### How point defects in crystals that contain oxygen compare in maximum gap near the Fermi level and maximum atomic spin moment

What follows are the calculated maximum gap near the Fermi level and maximum atomic spin moment of 11 point defects in crystals that contain oxygen. The method was r2SCAN+D3(BJ)-ATM, and the program was the unnamed code. These calculations start from structures relaxed with PBE.

```
crystal     crystal structure                                      defect  max. gap near the Fermi level (eV)  max. spin moment of an atom (μB)
Al3GaO6                    Cm  Al vacancy (site 1 of 3), cell of 29 atoms                               4.032                             0.592
Li2PdO2                  Immm                                     4.17% N                               1.032                             0.437
AlGaCu2O4               P-3m1                Ga vacancy, cell of 31 atoms                               1.459                             0.231
LaHf2AgO6              Pmn2_1                   N-doped, cell of 40 atoms                               2.214                             0.444
YTaO4                    P2_1                   N-doped, cell of 24 atoms                               2.041                             0.591
Zn2Al3InO8                 Cm                  Li-doped, cell of 28 atoms                               3.028                             0.176
Mg2TiGeO6                  R3                   F-doped, cell of 40 atoms                               3.509                             0.414
Al2O3                    C2/m  Al vacancy (6-fold site), cell of 29 atoms                               5.066                             0.523
TiO2                   P3_121            H interstitial, cell of 28 atoms                               3.680                             0.181
LaPO4                I4_1/amd                  Cl-doped, cell of 36 atoms                               2.144                             0.123
NaNbO3                    R3c                   P-doped, cell of 30 atoms                               0.504                             0.423
```

The maximum atomic spin moment and the maximum gap near the Fermi level do not follow each other in any obvious way. The mean maximum gap near the Fermi level comes to 3.396 eV for the 4 crystals that contain aluminium. It comes to 2.161 eV for all the others. At the top of the maximum gap near the Fermi level scale sits the Al vacancy in Al2O3, with 5.066 eV. At the bottom sits P-doped NaNbO3, with 0.504 eV.